Calculations with rev-vdW-DF2 in CP2K yield the densities of 18 crystals that contain antimony, which the table collects. The mean atomic mass requires no calculation of the crystal. It follows from the formula alone.

| crystal | density (g/cm³) | mean atomic mass (u) |
|---|---|---|
| CaMg2Sb2 (P-3m1) | 3.8 | 66 |
| NaSrSb (P-62m) | 4.0 | 77 |
| Mg2SbN3 (Cmc2_1) | 4.1 | 35 |
| B2SbN (P-6m2) | 4.2 | 39 |
| BaMg2Sb2 (P-3m1) | 4.3 | 86 |
| NbSbI4Cl4 (Cmmm) | 4.4 | 86 |
| Al4Bi2SbP (Pmm2) | 4.8 | 85 |
| AlIn4Sb4As (Imm2) | 5.1 | 105 |
| GaSb (wurtzite) | 5.3 | 96 |
| GaIn3Sb4 (P-43m) | 5.4 | 113 |
| GaIn2Sb3 (Imm2) | 5.4 | 111 |
| Sc2Sb2Te3Se3 (Cm) | 5.5 | 95 |
| Ga3GeSbSe7 (P3m1) | 5.6 | 80 |
| BiSbSe3 (R3m) | 6.6 | 114 |
| PbSb2Te4 (R-3m) | 6.6 | 137 |
| In2AuSn2Sb (R3m) | 7.5 | 131 |
| LiAuSb (half-Heusler) | 8.0 | 109 |
| WSbBr (P-6m2) | 9.3 | 129 |

In most cases, where the mean atomic mass is higher, the density is higher too. The tendency does not hold for AlIn4Sb4As and Ga3GeSbSe7. Although AlIn4Sb4As has a higher mean atomic mass (105 u, compared with 80 u), its density is lower: 5.1 g/cm³ against 5.6 g/cm³. The lower density of AlIn4Sb4As despite its heavier atoms follows from its volume per atom, 33.9 Å³, compared with 23.7 Å³ for Ga3GeSbSe7. BiSbSe3 and LiAuSb form a second exception: BiSbSe3 has the higher mean atomic mass (114 u against 109 u), yet its density is lower (6.6 g/cm³ against 8.0 g/cm³). Although the atoms of BiSbSe3 are heavier, it is the less dense of the two because they take up more room: 28.7 Å³ per atom against 22.4 Å³ for LiAuSb.